Below are the band gaps of 10 crystals of four elements. We calculated them with PW91, using GPAW. Structural relaxation was done first, with PBE, not with the method used for the values here. Bear in mind that the mean atomic mass is not a computed value. The formula fixes it. PW91 usually gives band gaps that are smaller than those measured.

| crystal | mean atomic mass (u) | band gap (eV) |
|---|---|---|
| LuYGa2O6 (I-42m) | 49.9 | 3.8 |
| Ca4Al6SO12 (I-43m) | 23.8 | 3.7 |
| Al5In2BN8 (P3m1) | 30.5 | 0.9 |
| CdPb5Se2S4 (C2/m) | 119.5 | 0.8 |
| Co2SbAsS2 (P2_1) | 63.1 | 0.5 |
| InCuAg5Sn (Pmm2) | 104.6 | 0.0 |
| YHfCoNi (Pmc2_1) | 96.3 | 0.0 |
| BaHfInSn2 (Cmmm) | 133.6 | 0.0 |
| GaIn2SbAs2 (I4mm) | 95.2 | 0.0 |
| MnCoNi3Pt3 (P-4m2) | 109.4 | 0.0 |

Crystals with a larger band gap tend to have a lower mean atomic mass. The rule is not strict. Compare CdPb5Se2S4 and GaIn2SbAs2. CdPb5Se2S4 has the larger band gap, 0.8 eV against 0.0 eV. But its mean atomic mass, 119.5 u, is higher than the 95.2 u of GaIn2SbAs2.